## Crystals of space group R3m that contain nitrogen, calculated formation energy, density of states near the Fermi level and mean nearest-neighbour distance

Using Quantum ESPRESSO with PBEsol, we computed the formation energy, density of states near the Fermi level and mean nearest-neighbour distance of 8 crystals of space group R3m that contain nitrogen. The table gives the values. The mean atomic mass needed no calculation beyond the formula.

| crystal | formation energy (eV/atom) | DOS within 0.2 eV of the Fermi level (states/eV per atom) | mean nearest-neighbour distance (Å) | mean atomic mass (u) |
|---|---|---|---|---|
| HfTiN2 | −1.5683 | 0.380 | 2.01 | 64 |
| Ti3VC2N2 | −1.3097 | 0.399 | 2.09 | 31 |
| ZrTi2MoN4 | −1.5328 | 0.469 | 2.14 | 42 |
| TaNb3VN5 | −1.1645 | 0.529 | 2.14 | 58 |
| HfTi2Nb2N5 | −1.6528 | 0.370 | 2.16 | 53 |
| Zr2HfNbN4 | −1.7830 | 0.365 | 2.23 | 64 |
| AlGa4Sb3N2 | 0.1044 | 0.224 | 2.26 | 70 |
| In5Sb4N | 0.1527 | 0.183 | 2.62 | 108 |

- At the top of the range for mean nearest-neighbour distance was In5Sb4N with 2.62 Å. At the bottom was HfTiN2 with 2.01 Å.
- On the whole, the mean nearest-neighbour distance tended to be smaller where the density of states near the Fermi level was higher.
- The trend did not hold for TaNb3VN5 and HfTiN2: TaNb3VN5 had the higher density of states near the Fermi level (0.529 states/eV per atom, against 0.380 states/eV per atom for HfTiN2), but its mean nearest-neighbour distance, 2.14 Å, was larger than that of HfTiN2, 2.01 Å.